Mean nearest-neighbour distance and surface energy in a set of films that contain nickel

Here we have calculated the mean nearest-neighbour distance and surface energy for 15 films that contain nickel, using PET-MAD-S 1.6 as the method and UPET as the program, and collected the results in a table.

```
crystal        crystal structure    film  mean nearest-neighbour distance (Å)  surface energy (J/m²)
Ni3Sn(0001)             P6_3/mmc  10.6 Å                                 2.52                   1.65
HfGaNi(10-10)              P-62m   5.9 Å                                 2.53                   2.41
LuNi2B2C(100)             I4/mmm   3.4 Å                                 1.79                   2.35
NiGe(001)                   Pnma   8.6 Å                                 2.34                   1.52
NiPdGe(001)               P4/nmm   6.2 Å                                 2.48                   1.20
NiSi(001)                  P2_13   6.8 Å                                 2.31                   0.99
NiPtGe(010)                 Pmmn  11.0 Å                                 2.36                   1.71
NiSb2(001)                  Pnnm   9.7 Å                                 2.47                   1.01
Ni2AuBi(110)             Heusler   4.4 Å                                 2.58                   0.63
CoNiSi4(101)              P4/mmm   6.2 Å                                 2.28                   1.50
Ni3S2(0001)                  R32   7.0 Å                                 2.19                   1.33
Ta2Ni(101)                I4/mcm   7.5 Å                                 2.51                   3.00
NiO2(110)                   I4/m  20.0 Å                                 1.85                   0.75
La2InNi2(100)             P4/mbm   7.5 Å                                 2.62                   1.03
NiCu5(100)                  C2/m   4.1 Å                                 2.44                   1.73
```

If we compare the surface energy with the mean nearest-neighbour distance, no clear pattern appears in these data. If we sort the table by mean nearest-neighbour distance, La2InNi2(100) comes out on top with 2.62 Å, and LuNi2B2C(100) sits at the bottom with 1.79 Å.